# Table of density of states near the Fermi level and mean nearest-neighbour distance for crystals that contain nickel

This table collects calculated density of states near the Fermi level and mean nearest-neighbour distance for 10 crystals that contain nickel, obtained with r2SCAN in the unnamed plane-wave code. The mean atomic mass is fixed by the formula of each crystal.

```
crystal,structure,DOS within 0.2 eV of the Fermi level (states/eV per atom),mean atomic mass (u),mean nearest-neighbour distance (Å)
Al2NiW,Heusler,0.8,74.1,2.6040
Ti5Ni3,P4/mmm,1.0,51.9,2.5964
V2Ni2N,P4/mmm,1.0,46.7,2.0388
HfGaNi,P-62m,0.3,102.3,2.5535
NiPdSiGe,Pmn2_1,0.3,66.5,2.3829
YNi2P2,I4/mmm,0.3,53.6,2.4007
BaNiS3,P6_3/mmc,0.1,58.4,2.4859
Co3Ni3Ir,R3m,1.0,77.9,2.4697
Ni4SiGe,P-6m2,0.6,55.9,2.3260
NiRu2,P-62m,1.1,86.9,2.5740
```

The values of density of states near the Fermi level span from 1.1 states/eV per atom for NiRu2 down to 0.1 states/eV per atom for BaNiS3. The mean nearest-neighbour distance and the density of states near the Fermi level appear unrelated across these crystals. Although HfGaNi and NiRu2 are close in mean nearest-neighbour distance (2.5535 Å against 2.5740 Å), their densities of states near the Fermi level are 0.3 states/eV per atom and 1.1 states/eV per atom.